## Calculated ionisation energy and electron affinity for sheets that contain tin

For this report, 8 sheets that contain tin were studied. Their ionisation energy and electron affinity, as calculated with LDA in GPAW 26.7.0, are shown in the table. A separate method, r2SCAN+D3(BJ), was used to relax the crystal structures before these calculations were made.

```
crystal,form,ionisation energy (eV),electron affinity (eV)
SnF4,2 layers,10.98,7.2
HfSnS4,2 layers,6.73,6.6
ZrSn2S6,single layer,6.80,6.0
HfSn2S6,single layer,6.73,5.9
GeSnSe4,2 layers,5.78,5.7
GeSn2Se6,single layer,5.86,5.5
Sn2SeS3,single layer,6.32,5.3
Pt2SnSe4S2,2 layers,5.94,4.8
```

- The highest ionisation energy is found for SnF4 and the lowest for GeSnSe4, with values of 10.98 eV and 5.78 eV.
- As a rough trend, the ionisation energy is higher for crystals whose electron affinity is larger.
- GeSnSe4 departs from this tendency: its electron affinity is larger than that of Sn2SeS3 (5.7 eV against 5.3 eV), yet its ionisation energy is lower (5.78 eV against 6.32 eV).
- A mean ionisation energy of 5.98 eV is found for the 4 crystals that contain selenium, while the other crystals have a mean of 7.81 eV.